### Work function and surface energy of films with (11-20) faces that contain platinum

Here we have calculated the work function and surface energy for 8 films with (11-20) faces that contain platinum, using PBE as the method and CP2K as the program, and collected the results in a table.

| crystal | crystal structure | film | work function (eV) | surface energy (J/m²) |
|---|---|---|---|---|
| Al3NiPt(11-20) | P3m1 | 8.3 Å | 4.9 | 1.5 |
| CoPtSi4(11-20) | R-3m | 5.8 Å | 4.9 | 1.4 |
| Al3CuPt(11-20) | P3m1 | 4.2 Å | 4.6 | 1.3 |
| PtTe(11-20) | R-3m | 5.9 Å | 4.5 | 0.9 |
| ZnPtSn2(11-20) | P-3m1 | 8.8 Å | 4.4 | 0.7 |
| PtTeSe(11-20) | P3m1 | 5.9 Å | 5.1 | 0.7 |
| BaPtSb(11-20) | P-6m2 | 9.2 Å | 3.5 | 0.7 |
| PtAs2(11-20) | CdI2 type | 3.6 Å | 5.0 | 0.4 |

If we sort the table by surface energy, Al3NiPt(11-20) comes out on top with 1.5 J/m², and PtAs2(11-20) sits at the bottom with 0.4 J/m². Knowing the surface energy of a crystal in this table does not tell us much about its work function, since the two show no clear relation here.